The gap between filled and empty levels, maximum atomic spin moment, distance to the site's neighbours and change in volume per atom given here for 10 point defects in crystals that contain magnesium came from PBEsol calculations run in VASP 6.6.1.

| crystal | crystal structure | defect | gap between filled and empty levels (eV) | max. spin moment of an atom (μB) | mean distance to neighbours (Å) | change in volume (%) |
|---|---|---|---|---|---|---|
| MgScSe2I | I-4m2 | Mn-doped, cell of 25 atoms | 0.00 | 3.645 | 2.40 | −2.1 |
| Mg2VBr6 | P-31m | 5.56% Se | 0.13 | 2.564 | 2.52 | −0.6 |
| MgCdTe2 | R3m | 14.3% V, +0.75% biaxial strain in the (0001) plane | 0.14 | 2.459 | 2.71 | −0.2 |
| Ba2MgWO6 | Fm-3m | Cu-doped, cell of 40 atoms | 0.00 | 0.606 | 2.10 | −0.2 |
| MgSiN2 | Pna2_1 | Cu-doped, cell of 32 atoms | 0.00 | 0.452 | 2.07 | −0.7 |
| MgScGaO4 | R3m | Ag-doped, cell of 28 atoms | 0.09 | 0.393 | 2.17 | 2.2 |
| Mg4Te3Se | P-4m2 | As-doped, cell of 32 atoms | 0.30 | 0.287 | 2.62 | 0.2 |
| Mg3MoN4 | Pmn2_1 | Ag-doped, cell of 32 atoms | 0.06 | 0.229 | 2.23 | 1.0 |
| MgCrO4 | Cmcm | 25% Nb | 0.00 | 0.180 | 1.84 | 3.2 |
| Mg2OsH6 | Fm-3m | Na-doped, cell of 72 atoms | 0.00 | 0.170 | 2.38 | 1.3 |

In most pairs of crystals, the one with the larger gap between filled and empty levels also had the larger distance to the site's neighbours. An example that did not follow was Ag-doped MgScGaO4 against Mn-doped MgScSe2I. The gap between filled and empty levels was 0.09 eV for Ag-doped MgScGaO4 and 0.00 eV for Mn-doped MgScSe2I, yet the distance to the site's neighbours of Ag-doped MgScGaO4 (2.17 Å) was smaller than that of Mn-doped MgScSe2I (2.40 Å).